# Crystals of space group Fd-3m: linear thermal expansion coefficient at 300 K, Poisson's ratio and mean nearest-neighbour distance

For 6 crystals of space group Fd-3m, VASP 6.6.1 calculations at the r2SCAN level give the linear thermal expansion coefficient at 300 K, Poisson's ratio and mean nearest-neighbour distance shown below.

\begin{tabular}{lrrr}
\hline
crystal & linear thermal expansion at 300 K (×10⁻⁶/K) & Poisson's ratio & mean nearest-neighbour distance (Å) \\
\hline
Nb & 6 & 0.37 & 2.8624 \\
TaW & 5 & 0.36 & 2.7957 \\
HfS2 & 9 & 0.22 & 2.5427 \\
ZrS2 & 10 & 0.22 & 2.5712 \\
NbW & 5 & 0.36 & 2.7928 \\
TiS2 & 16 & 0.24 & 2.4273 \\
\hline
\end{tabular}

Crystals with a larger mean nearest-neighbour distance mostly have a higher Poisson's ratio as well. Against this tendency, the mean nearest-neighbour distance of ZrS2 exceeds that of TiS2 (2.5712 Å against 2.4273 Å), while its Poisson's ratio is lower: 0.22 against 0.24. The 3 entries that contain sulfur average 0.23 in Poisson's ratio, against 0.36 for all other entries.